### Calculated volume per atom and density of crystals of space group I-42m

The values below are volume per atom and density of 14 crystals of space group I-42m, computed with PBE as implemented in VASP 6.6.1. The mean atomic mass is not a calculated result but follows from the formula.

```
crystal   mean atomic mass (u)  volume per atom (Å³)  density (g/cm³)
In3BAs4                     82                 24.75              5.5
AlN                         20                 10.33              3.3
GaAl3As4                    56                 23.61              4.0
BeTeS4                      44                 20.08              3.6
Ga2SnO4                     46                 15.84              4.8
Al3BAs4                     49                 20.86              3.9
C                           12                  6.23              3.2
Sb2Te4O                    110                 30.14              6.1
BP                          21                 15.72              2.2
Ga4BAs3                     64                 21.03              5.1
Ga3BAs4                     65                 20.90              5.2
AlGa3Sb4                    90                 30.03              5.0
Ca4SiSe2                    49                 40.15              2.0
Rb2ZrH4                     38                 29.06              2.2
```

The largest volume per atom in the table belongs to Ca4SiSe2 (40.15 Å³), the smallest to C (6.23 Å³). Most crystals with a larger volume per atom also show a higher mean atomic mass, although the pattern is not strict.

Compare Ca4SiSe2 and In3BAs4: the volume per atom is 40.15 Å³ for Ca4SiSe2 and 24.75 Å³ for In3BAs4, yet the mean atomic mass of Ca4SiSe2, 49 u, is lower than that of In3BAs4, 82 u. The series Al3BAs4 20.86 Å³, Ga3BAs4 20.90 Å³, In3BAs4 24.75 Å³ changes only one element, down its group, and the volume per atom increases each time.

PBE usually overestimates volumes slightly, so the resulting densities are slightly too low.